### Volume per atom and Young's modulus across crystals that contain niobium

The table below lists the volume per atom and Young's modulus of 8 crystals that contain niobium, all calculated with HSE06 in the unnamed plane-wave code.

| crystal | volume per atom (Å³) | Young's modulus (GPa) |
|---|---|---|
| TiNbAl2 (P4/mmm) | 16.30 | 203.63 |
| NbGe2 (P6_222) | 15.97 | 296.95 |
| NbMo3 (Immm) | 15.93 | 299.97 |
| NbMo3 (Fm-3m) | 15.87 | 301.05 |
| Nb6CN2 (P-31m) | 13.41 | 346.58 |
| Ta3NbB4 (Pm-3m) | 12.01 | 410.72 |
| HfNb3CN3 (Pm-3m) | 10.90 | 438.65 |
| NbRhIr2 (P4/mmm) | 14.47 | 533.95 |

As a rule, though with exceptions, the Young's modulus is lower where the volume per atom is larger. This does not hold for NbRhIr2 and Ta3NbB4, though: the volume per atom of NbRhIr2 is larger (14.47 Å³ compared with 12.01 Å³), yet its Young's modulus is higher than that of Ta3NbB4 (533.95 GPa compared with 410.72 GPa). The volume per atom runs from 10.90 Å³ for HfNb3CN3 up to 16.30 Å³ for TiNbAl2.